**Results for point defects in crystals that contain indium: density of states near the Fermi level, change in volume per atom and distance to the site's neighbours**

I computed the density of states near the Fermi level, change in volume per atom and distance to the site's neighbours of 9 point defects in crystals that contain indium at the PBE level with Quantum ESPRESSO 7.5, and the table below summarizes the values.

```
crystal,crystal structure,defect,DOS within 0.4 eV of the Fermi level (states/eV per atom),change in volume (%),mean distance to neighbours (Å)
LaIn3,Cu3Au type,"Ca-doped, cell of 32 atoms",0.48,-0.29,3.3621
In,I4/mmm,6.25% Ga,0.44,-2.22,3.3261
TaInSe2,P-6m2,11.1% Ga,0.45,-0.51,3.3129
GaIn4Te5,R-3m,6.67% Br,0.46,0.67,3.2423
InAu,P4/mmm,"Li-doped, cell of 32 atoms",0.33,-0.08,3.0428
GaIn3Br3,Pm-3m,"Al-doped, cell of 28 atoms",0.31,0.25,2.9954
InCuAgPt,Pmmm,25% Au,0.36,1.58,2.8959
InSe,rock salt,"Al-doped, cell of 32 atoms",0.43,-0.73,2.6779
In2AsN,P3m1,25% Cd,0.24,-3.02,2.2291
```

I obtain the largest distance to the site's neighbours for Ca-doped LaIn3, with 3.3621 Å, and the smallest for In2AsN with 25% Cd, with 2.2291 Å. Crystals with a higher density of states near the Fermi level tend to have a larger distance to the site's neighbours as well, although the trend is not without exceptions. The tendency does not hold for GaIn4Te5 with 6.67% Br and In with 6.25% Ga. The density of states near the Fermi level of GaIn4Te5 with 6.67% Br is higher (0.46 states/eV per atom, against 0.44 states/eV per atom for In with 6.25% Ga). Its distance to the site's neighbours is smaller (3.2423 Å, against 3.3261 Å).